For 7 crystals of space group P4/nmm that contain antimony, the table gives Young's modulus and density of states near the Fermi level. The values come from PBEsol calculations that I run in the unnamed plane-wave code.

```
crystal    Young's modulus (GPa)  DOS within 0.2 eV of the Fermi level (states/eV per atom)
ThSbSe                       105                                                       0.43
LaPdSb2                       83                                                       0.67
BaZnPdSb2                     71                                                       0.30
PaSb2                        117                                                       1.18
LaAuSb2                       89                                                       0.30
YScSb                        112                                                       0.86
LiMgSb                        66                                                       0.18
```

The density of states near the Fermi level and the Young's modulus mostly go together. A higher density of states near the Fermi level usually comes with a higher Young's modulus. LaPdSb2 and ThSbSe go against this: LaPdSb2 has the higher density of states near the Fermi level (0.67 states/eV per atom against 0.43 states/eV per atom), yet its Young's modulus is lower, 83 GPa against 105 GPa. PaSb2 has the highest density of states near the Fermi level in the table, 1.18 states/eV per atom, and LiMgSb the lowest, 0.18 states/eV per atom.